This table gives calculated effective electron mass and band gap of 9 crystals of four elements. The calculations were done with revTPSS in VASP. The crystal structures had been relaxed with r2SCAN before these calculations. Mean atomic masses are taken from the formulas, not from the calculations.

| crystal | electron mass (mₑ) | band gap (eV) | mean atomic mass (u) |
|---|---|---|---|
| Si2GeSnO8 (P3) | 0.65 | 3.7 | 31.29 |
| Sc2GaIn2N5 (R-3m) | 0.18 | 1.6 | 45.93 |
| Ba2TiPbO6 (P4/mmm) | 0.29 | 0.9 | 62.57 |
| Lu2BeP2S (P-6m2) | 0.54 | 0.9 | 75.49 |
| BaGaBO4 (Pnma) | 0.42 | 3.9 | 40.27 |
| Ba3HfTi2O9 (Cmmm) | 0.66 | 2.2 | 55.35 |
| Ba3CaPd2O6 (C2) | 0.72 | 0.6 | 63.41 |
| Sc2TaNbO8 (P2) | 2.05 | 3.8 | 40.98 |
| Ba3Ti2SnO9 (Cmmm) | 2.20 | 2.4 | 51.36 |

No crystal in the table exceeds the effective electron mass of Ba3Ti2SnO9, 2.20 mₑ, and none falls below that of Sc2GaIn2N5, 0.18 mₑ. Knowing the effective electron mass of a crystal in this table says little about its band gap. The effective electron mass hardly separates Si2GeSnO8 (0.65 mₑ) from Ba3HfTi2O9 (0.66 mₑ), while the band gap does, with 3.7 eV against 2.2 eV.